## Calculation of band gaps for crystals that contain oxygen

The table lists the band gaps of 7 crystals that contain oxygen, as calculated at the PBEsol+D3(BJ) level with Quantum ESPRESSO. Prior to these calculations, the structures were relaxed with HSE06. The mean atomic mass was determined from the formula of each crystal, not from the calculations.

| crystal | mean atomic mass (u) | band gap (eV) |
|---|---|---|
| Li2O (antifluorite) | 10 | 4.916 |
| SiO2 (P3_221) | 20 | 5.784 |
| KLi7O4 (P-43m) | 13 | 3.979 |
| K2O (antifluorite) | 31 | 1.778 |
| Sr3Al2O6 (I4/mmm) | 38 | 2.037 |
| K5Li3O4 (P-43m) | 23 | 2.066 |
| K7LiO4 (P-43m) | 29 | 1.783 |

Of all entries, SiO2 has the largest band gap and K2O the smallest, with 5.784 eV and 1.778 eV respectively. Crystals with a higher mean atomic mass tend to have a smaller band gap.

Not every pair fits. For SiO2 the mean atomic mass is 20 u and the band gap is 5.784 eV. For Li2O they are 10 u and 4.916 eV. The band gap of SiO2 is larger, although its mean atomic mass is higher. Averaged over the 4 crystals that contain potassium, the band gap is 2.401 eV. For the remaining crystals, the average is 4.246 eV.